Computed outward shift of the neighbours, defect formation energy and maximum shift of a host atom of selected aluminium vacancies

This table covers 6 aluminium vacancies. For each of them it gives the outward shift of the neighbours, defect formation energy and maximum shift of a host atom. The values come from PET-MAD-S 1.6 calculations run in UPET 0.3.1.

```
crystal     crystal structure                                                      defect  mean outward shift of neighbours (Å)  defect formation energy (eV)  max. shift of a host atom (Å)
TiAl                   P4/mmm                                Al vacancy, cell of 31 atoms                                 -0.01                          3.03                           0.03
AlIr                CsCl type                                Al vacancy, cell of 31 atoms                                  0.01                          2.53                           0.07
Al6CoNiCu2               P3m1  Al vacancy (next to 6 Al, 3 Co and 3 Cu), cell of 29 atoms                                 -0.04                          2.96                           0.08
TiNb3Al2C2               P3m1        Al vacancy (next to 6 Al and 6 Nb), cell of 31 atoms                                  0.00                          3.09                           0.04
TiTaAl4                  Amm2                  Al vacancy (site 2 of 4), cell of 35 atoms                                 -0.03                          1.58                           0.10
Al4CuRu                P4/mmm                                Al vacancy, cell of 23 atoms                                 -0.06                          1.68                           0.25
```

No crystal in the table exceeds the defect formation energy of the Al vacancy in TiNb3Al2C2, which is 3.09 eV. None falls below that of the Al vacancy in TiTaAl4, which is 1.58 eV. The defect formation energy and the maximum shift of a host atom tend to move in opposite directions. This holds for most entries. An exception appears with the Al vacancy in Al6CoNiCu2 and the Al vacancy in AlIr. With 2.96 eV, the Al vacancy in Al6CoNiCu2 has the higher defect formation energy, while the Al vacancy in AlIr has 2.53 eV. The maximum shift of a host atom of the Al vacancy in Al6CoNiCu2, 0.08 Å, is larger than the 0.07 Å of the Al vacancy in AlIr.